### Mean nearest-neighbour distance, formation energy and density of crystals of space group C2/m

Calculations with rev-vdW-DF2 in VASP 6.6.1 supply the mean nearest-neighbour distance, formation energy and density of 12 crystals of space group C2/m, which the following table sets side by side.

| crystal | mean nearest-neighbour distance (Å) | formation energy (eV/atom) | density (g/cm³) |
|---|---|---|---|
| InCuBr4 | 2.674 | -0.8224 | 5.104 |
| InBN2 | 1.626 | -0.0835 | 5.704 |
| TiSnS4 | 2.478 | -0.9150 | 3.871 |
| FeNiBr4 | 2.556 | -0.6111 | 5.026 |
| HfTeS | 2.654 | -1.2498 | 7.037 |
| V2NiO6 | 1.730 | -2.1115 | 3.931 |
| HgCdTe2 | 2.847 | -0.1413 | 6.931 |
| WMoTe4 | 2.733 | -0.1556 | 8.606 |
| FeNiCl4 | 2.407 | -0.7919 | 3.539 |
| FeNiI4 | 2.747 | -0.3786 | 5.779 |
| SiTeI2 | 2.655 | -0.1212 | 5.120 |
| FeNi2Br6 | 2.545 | -0.6043 | 5.094 |

The mean nearest-neighbour distance ranges from 1.626 Å for InBN2 up to 2.847 Å for HgCdTe2. Crystals with a higher density mostly have a larger mean nearest-neighbour distance as well.

With a density of 5.704 g/cm³, InBN2 outranks FeNiBr4 at 5.026 g/cm³. Its mean nearest-neighbour distance, however, comes out smaller: 1.626 Å for InBN2 against 2.556 Å for FeNiBr4. TiSnS4 and V2NiO6 have nearly the same density, 3.871 g/cm³ and 3.931 g/cm³, but clearly different mean nearest-neighbour distances, 2.478 Å and 1.730 Å. The mean nearest-neighbour distance climbs steadily down the group, as the series FeNiCl4 2.407 Å, FeNiBr4 2.556 Å, FeNiI4 2.747 Å shows.